### Crystals that contain rhodium: Poisson's ratio, elastic constant C11 and elastic constant C33

The table lists Poisson's ratio, elastic constant C11 and elastic constant C33 for 11 crystals that contain rhodium. All values were calculated with PET-OMat-S in UPET.

```
crystal	Poisson's ratio	C11 (GPa)	C33 (GPa)
Al3Rh (P-6m2)	0.4197	152.16	210.92
NiRh2Ge3 (P-3m1)	0.4782	183.51	124.48
Al4Ni3Rh (P4/mmm)	0.3329	192.20	217.36
Ni3Ag4Rh (R3m)	0.3436	223.93	215.15
Al2RhIr (P3m1)	0.3494	266.13	352.10
NbAlCuRh (P4mm)	0.2935	272.76	210.02
Cu3Rh (R-3m)	0.3226	280.36	272.84
Co2NiRh (P4/mmm)	0.1844	294.41	176.97
CuRh (WC type)	0.3333	311.05	291.86
Co3Rh (R-3m)	0.2649	361.05	369.81
Co2RhRu (P3m1)	0.2770	389.14	380.29
```

Of all crystals in the table, NiRh2Ge3 has the highest Poisson's ratio, with 0.4782. Co2NiRh has the lowest, with 0.1844. Sorting by Poisson's ratio gives a rough picture of the elastic constant C11. Crystals with a higher Poisson's ratio mostly have a lower elastic constant C11.

The tendency does not hold for every pair. For CuRh, the Poisson's ratio is higher than for NbAlCuRh (0.3333 and 0.2935), but the elastic constant C11 is higher (311.05 GPa and 272.76 GPa). For Al4Ni3Rh the Poisson's ratio is 0.3329, and for CuRh it is 0.3333. These are close. The elastic constant C11 is 192.20 GPa and 311.05 GPa, which is a clear difference. Averaged over the 3 crystals that contain cobalt, the Poisson's ratio is 0.2421. Averaged over the others, it is 0.3591.